Crystals that contain ruthenium and their volume per atom and density

This table presents the volume per atom and density of 9 crystals that contain ruthenium. The values were computed with optB88-vdW using VASP 6.6.1. The mean atomic mass is obtained from the formula, not from the computational results.

| crystal | structure | volume per atom (Å³) | density (g/cm³) | mean atomic mass (u) |
|---|---|---|---|---|
| TaRu3 | P6_3/mmc | 14.798 | 13.6 | 121 |
| TaCo2Ru | P4/mmm | 12.947 | 12.8 | 100 |
| RuMo | Pmma | 14.823 | 11.0 | 99 |
| NiRu | R-3m | 12.460 | 10.6 | 80 |
| Ru4Ge3C | R3 | 14.148 | 9.3 | 79 |
| RuSi | CsCl type | 12.816 | 8.4 | 65 |
| AlRu | CsCl type | 13.522 | 7.9 | 64 |
| ZrRuN2 | R-3m | 10.731 | 8.5 | 55 |
| NiRu2Si6 | Immm | 14.547 | 5.4 | 48 |

A higher mean atomic mass is usually accompanied by a higher density in this table. Not every crystal fits. RuSi has a higher mean atomic mass than ZrRuN2 (65 u against 55 u), but a lower density (8.4 g/cm³ against 8.5 g/cm³). In terms of atomic quantities, density is the ratio of mean atomic mass to volume per atom. A factor of 1.6605 converts this ratio from u per Å³ to g/cm³. The extremes of the density in this set are TaRu3, at 13.6 g/cm³, and NiRu2Si6, at 5.4 g/cm³, the former being the highest and the latter the lowest.